Here are calculated values for 19 point defects in crystals that contain zirconium, covering change in volume per atom and maximum gap near the Fermi level, obtained with PBEsol using VASP.

```
crystal    crystal structure                                          defect  change in volume (%)  max. gap near the Fermi level (eV)
Ba3Zr2O7              I4/mmm                                        7.14% As                   6.0                                 1.2
BaSrZr2O6               Imm2                                        8.33% Cl                   5.4                                 3.3
ZrCdN2                  R-3m                       S-doped, cell of 28 atoms                   4.1                                 1.8
ZrSiO4              I4_1/amd                      Bi-doped, cell of 48 atoms                   3.7                                 2.5
Zr3Si3N8                  R3                                         12.5% S                   2.5                                 1.4
Ba2ZrSnO6             P4/mmm                                         16.7% N                   1.8                                 2.3
K2ZrO3                  Pnma                      Ba-doped, cell of 24 atoms                   1.6                                 3.5
ZrHfO4                    Pc                       S-doped, cell of 24 atoms                   1.5                                 3.2
BaZr2PbO6               Pmm2                                         8.33% F                   1.4                                 3.5
ZrO2                P4_2/nmc                                          25% Ag                   0.7                                 2.2
Zr3SiO8                 Cmmm                      Sb-doped, cell of 24 atoms                   0.5                                 0.9
Zr2HfSiO8                I-4                      Al-doped, cell of 48 atoms                   0.4                                 4.1
ZrSiC2                P6_3mc  25% Sc, +1% biaxial strain in the (0001) plane                   0.2                                 0.7
BaZrO3      cubic perovskite                      Hf-doped, cell of 40 atoms                  −0.3                                 3.1
Ba2ZrPbO6              Fm-3m                      Ca-doped, cell of 40 atoms                  −0.7                                 2.4
ZrHfTi2O8               Imm2                                          25% Al                  −1.0                                 2.2
ZrCoSb          half-Heusler                       S-doped, cell of 24 atoms                  −2.0                                 1.0
ZrMnF6                 Fm-3m                      In-doped, cell of 32 atoms                  −2.4                                 1.7
Ba2ZrHfO6             P4/mmm                      Ni-doped, cell of 40 atoms                  −2.9                                 2.1
```

Of all the entries, Ba3Zr2O7 with 7.14% As shows the largest change in volume per atom (6.0 %) and Ni-doped Ba2ZrHfO6 the smallest (−2.9 %). Sorting by change in volume per atom tells little about the maximum gap near the Fermi level here, as the two do not appear to be related.